Below are the estimated Vickers hardness, Debye temperature, elastic constant C13 and mean nearest-neighbour distance of 6 crystals that contain antimony, obtained from SevenNet-0 calculations in SevenNet.

```
crystal      structure  estimated Vickers hardness (GPa)  elastic Debye temperature (K)  C13 (GPa)  mean nearest-neighbour distance (Å)
Ga4SbAsP2        P-42m                                 4                            270      47.21                                 2.44
Al2Ga4Sb3P3      P-4m2                                 3                            249      46.45                                 2.47
Ga7Sb2P5           R3m                                 4                            264      41.09                                 2.40
In3Sb2P          I-4m2                                 2                            163      33.59                                 2.74
AlIn2SbAs2        P3m1                                 2                            195      33.43                                 2.60
GaAlSb2            R3m                                 3                            203      32.27                                 2.69
```

Crystals with a larger mean nearest-neighbour distance tend to have a lower Debye temperature. Ga4SbAsP2 is an exception: its mean nearest-neighbour distance is larger than that of Ga7Sb2P5 (2.44 Å against 2.40 Å), yet its Debye temperature is higher (270 K against 264 K). Among these crystals, the mean nearest-neighbour distance is largest for In3Sb2P (2.74 Å) and smallest for Ga7Sb2P5 (2.40 Å).